**Crystals of space group P6_3/mmc that contain oxygen and their lattice parameter c and basal-plane lattice thermal conductivity at 300 K**

The table below lists the lattice parameter c and basal-plane lattice thermal conductivity at 300 K of 7 crystals of space group P6_3/mmc that contain oxygen, as calculated with PET-OMat-S in UPET.

| crystal | c (Å) | basal-plane lattice thermal conductivity at 300 K (W/(m K)) |
|---|---|---|
| AlCuO2 | 11.4002 | 43 |
| AlAgO2 | 12.3517 | 36 |
| GaInO3 | 12.2062 | 18 |
| YCuO2 | 11.4395 | 14 |
| CuScO2 | 11.4420 | 18 |
| AlAuO2 | 12.3443 | 34 |
| GaCuO2 | 11.5484 | 15 |

In this table, the lattice parameter c and the basal-plane lattice thermal conductivity at 300 K show no clear relation. The basal-plane lattice thermal conductivity at 300 K ranges from 14 W/(m K) for YCuO2 to 43 W/(m K) for AlCuO2. Separating the 3 crystals that contain aluminium from the others gives mean basal-plane lattice thermal conductivities at 300 K of 38 W/(m K) and 16 W/(m K), respectively. Along AlCuO2 43 W/(m K), AlAgO2 36 W/(m K), AlAuO2 34 W/(m K), where one element descends its group, the basal-plane lattice thermal conductivity at 300 K falls steadily.